**Results on Young's modulus, elastic constant C44 and bulk modulus for crystals that contain potassium**

Calculations with VASP at the LDA level have now been completed for 15 crystals that contain potassium, and the table gives their Young's modulus, elastic constant C44 and bulk modulus.

| crystal | Young's modulus (GPa) | C44 (GPa) | bulk modulus (GPa) |
|---|---|---|---|
| CsKHI (P4mm) | 8.9 | 0.4 | 12.01 |
| RbKIBr (R3m) | 20.2 | 14.2 | 17.12 |
| KAg2BN2 (I4/mmm) | 25.2 | 2.1 | 95.48 |
| K2TeCl6 (Fm-3m) | 25.8 | 11.7 | 23.18 |
| CsKMgSe2 (P-4m2) | 26.0 | 7.5 | 28.40 |
| KNaTe (P4/nmm) | 27.8 | 9.9 | 20.95 |
| KH (rock salt) | 30.5 | 10.4 | 17.59 |
| K2PdC2 (P-3m1) | 47.7 | 6.3 | 43.56 |
| KF (rock salt) | 54.9 | 13.3 | 44.52 |
| RbKSn2O3 (R-3m) | 60.0 | 17.4 | 33.89 |
| KLi2BN2 (I4/mmm) | 82.6 | 19.3 | 66.78 |
| K2TaNbSe6 (P4/mmm) | 84.0 | 22.0 | 75.86 |
| KZnF3 (cubic perovskite) | 107.6 | 34.6 | 96.70 |
| K2TaNbO6 (P4/mmm) | 322.5 | 97.9 | 211.52 |
| KTaO3 (cubic perovskite) | 333.4 | 100.1 | 218.43 |

Among these crystals, KTaO3 has the highest bulk modulus (218.43 GPa) and CsKHI the lowest (12.01 GPa). As a rule, a higher Young's modulus goes along with a higher bulk modulus in this table. Against this trend, RbKSn2O3 has a higher Young's modulus than KAg2BN2 (60.0 GPa and 25.2 GPa), but its bulk modulus of 33.89 GPa is lower than the 95.48 GPa of KAg2BN2. Of the crystals listed, 3 contain tantalum. Their mean bulk modulus is 168.60 GPa, while the remaining ones average 41.68 GPa.

From calculations of this kind alone, it cannot be said whether every one of these crystals can be made. Some exist only on paper.